Computed Fermi velocity and density of states near the Fermi level for a set of crystals of four elements

The table below lists the Fermi velocity and density of states near the Fermi level of 8 crystals of four elements. All values were calculated with WC in Quantum ESPRESSO 7.5. A different method, PBEsol, had been used to relax the crystal structures before these calculations were made.

| crystal | structure | mean Fermi velocity (×10⁵ m/s) | DOS within 0.2 eV of the Fermi level (states/eV per atom) |
|---|---|---|---|
| HfVCN | R3m | 4.11 | 0.4 |
| AlCuPtRh | F-43m | 3.96 | 0.7 |
| TaAlNiRu | P4mm | 3.43 | 0.8 |
| MnCoNiPd | P4mm | 2.60 | 1.0 |
| TaAlCoRu | P4mm | 3.27 | 0.6 |
| HfTaCN | R3m | 7.87 | 0.3 |
| NiPtSiGe | Pmm2 | 6.51 | 0.2 |
| LuScPCl | R3m | 4.45 | 0.4 |

As a rule, crystals with a higher Fermi velocity are seen to have a lower density of states near the Fermi level, although there are exceptions. An exception to this tendency is formed by AlCuPtRh and TaAlCoRu. The Fermi velocity of AlCuPtRh is higher (3.96 ×10⁵ m/s against 3.27 ×10⁵ m/s), yet its density of states near the Fermi level (0.7 states/eV per atom) is higher than that of TaAlCoRu (0.6 states/eV per atom). The lowest density of states near the Fermi level in this set, 0.2 states/eV per atom, belongs to NiPtSiGe, and the highest density of states near the Fermi level, 1.0 states/eV per atom, belongs to MnCoNiPd.

It should be kept in mind that such calculations cannot tell whether every crystal listed here can actually be made. Some are known only from calculations.